**Elastic constant C33 and longitudinal speed of sound across a set of crystals of three elements**

Calculations with r2SCAN in VASP provide the elastic constant C33 and longitudinal speed of sound of the 8 crystals of three elements gathered in the table below.

| crystal | structure | C33 (GPa) | longitudinal speed of sound (km/s) |
|---|---|---|---|
| Sc4InN5 | I4/m | 374 | 8.8 |
| HfNbN2 | P4/mmm | 603 | 6.7 |
| ThLaAg4 | P6/mmm | 69 | 3.3 |
| InTlTe2 | I4/mcm | 59 | 2.4 |
| Ca4As2O | I4/mmm | 119 | 6.0 |
| InBiTe2 | R-3m | 42 | 3.0 |
| LaSnPb2 | P4/mmm | 73 | 3.0 |
| Ga2In5As7 | R3m | 117 | 4.3 |

Comparing the longitudinal speed of sound with the elastic constant C33, one finds that the two mostly rise together, a higher longitudinal speed of sound going with a higher elastic constant C33 in most of the table. Compare Sc4InN5 and HfNbN2. Although the longitudinal speed of sound of Sc4InN5 is higher (8.8 km/s against 6.7 km/s), its elastic constant C33 (374 GPa) is lower than the 603 GPa of HfNbN2. The highest longitudinal speed of sound in the table belongs to Sc4InN5 and the lowest to InTlTe2, the two values being 8.8 km/s and 2.4 km/s.